## Calculated band gap, effective electron mass and volume per atom for crystals of three elements

Each row is one of 11 crystals of three elements. The band gap, effective electron mass and volume per atom come from calculations with AM05. The program was SIESTA.

| crystal | band gap (eV) | electron mass (mₑ) | volume per atom (Å³) |
|---|---|---|---|
| GaBN2 (P3m1) | 3.40 | 0.40 | 8.63 |
| ZrHfO4 (R-3m) | 3.37 | 0.83 | 10.79 |
| Zn4CdO5 (I-4m2) | 0.50 | 0.10 | 12.65 |
| Ca3ZnF8 (Cmmm) | 5.44 | 0.62 | 12.76 |
| YAlN2 (P3m1) | 1.95 | 0.31 | 14.11 |
| YGaN2 (P3m1) | 1.40 | 0.21 | 14.71 |
| LiBS2 (R3m) | 0.82 | 0.45 | 15.07 |
| Zn2CdS3 (P3m1) | 1.63 | 0.15 | 21.55 |
| Zn5Hg3S8 (P3m1) | 0.68 | 0.10 | 21.90 |
| Y3CCl5 (P-62m) | 0.91 | 0.35 | 22.73 |
| Al5InSb6 (P31m) | 0.91 | 0.15 | 30.50 |

- Here effective electron mass and band gap mostly rise together. A larger effective electron mass usually comes with a larger band gap.
- Compare LiBS2 and Zn2CdS3. LiBS2 has the larger effective electron mass, 0.45 mₑ against 0.15 mₑ. But its band gap, 0.82 eV, is smaller than the 1.63 eV of Zn2CdS3.
- The largest band gap belongs to Ca3ZnF8, with 5.44 eV. The smallest band gap belongs to Zn4CdO5, with 0.50 eV.

AM05 usually gives band gaps that are smaller than those measured.